**Densities of states near the Fermi level for a set of crystals of space group P3m1**

We calculated the densities of states near the Fermi level of 11 crystals of space group P3m1. The method was PBE+D3(BJ), and the program was CP2K 2026.2. We did not relax the structures again. They had been relaxed with PBE before. The calculations do not give the mean atomic mass. We obtain it from the formula.

| crystal | mean atomic mass (u) | DOS within 0.2 eV of the Fermi level (states/eV per atom) |
|---|---|---|
| K2Ge2CS | 44.6 | 0.70 |
| InAgSeO | 79.4 | 0.46 |
| InAgTeO | 91.6 | 0.43 |
| InAgSO | 67.7 | 0.41 |
| Si2GeC | 35.2 | 0.21 |
| Si3C | 24.1 | 0.20 |
| Ga2AsN | 57.1 | 0.14 |
| In2BSb2P | 85.8 | 0.14 |
| Ga2CO | 41.9 | 0.13 |
| GaInAsN | 68.4 | 0.12 |
| In2BAs3 | 77.5 | 0.07 |

Of all crystals here, K2Ge2CS has the highest density of states near the Fermi level. Its value is 0.70 states/eV per atom. The lowest density of states near the Fermi level belongs to In2BAs3, with 0.07 states/eV per atom. Knowing the density of states near the Fermi level of a crystal here does not tell us much about its mean atomic mass. The density of states near the Fermi level shows no steady trend along InAgSO 0.41 states/eV per atom, InAgSeO 0.46 states/eV per atom, InAgTeO 0.43 states/eV per atom, even though only one element changes down a group.